## Crystals of three elements: static permittivity, electronic permittivity and Young's modulus

Each of the 7 crystals of three elements in the table was calculated with PBEsol in the unnamed plane-wave code, and the table gives the resulting static permittivity, electronic permittivity and Young's modulus.

```
crystal,structure,static relative permittivity,electronic relative permittivity,Young's modulus (GPa)
Al3InO6,R-3,11,3.5,267.6
CaSiF6,Fm-3m,5,1.9,74.0
AlGa4N5,R3m,10,5.7,272.3
NbAlO4,C2/m,13,4.2,204.7
LuTaO4,Cmc2_1,26,4.8,162.2
Al2GaN3,Cmc2_1,9,5.0,288.1
Lu2Zr2O7,Fd-3m,73,4.9,235.6
```

Of all the entries, AlGa4N5 reaches the highest electronic permittivity and CaSiF6 the lowest, with 5.7 and 1.9 respectively. As a rule, though not without exceptions, the Young's modulus is higher for crystals whose electronic permittivity is higher. A departure from this pattern is seen for LuTaO4 and Al3InO6. Their electronic permittivities are 4.8 and 3.5, so LuTaO4 has the higher electronic permittivity, but the Young's moduli are 162.2 GPa and 267.6 GPa, so the Young's modulus of LuTaO4 is lower.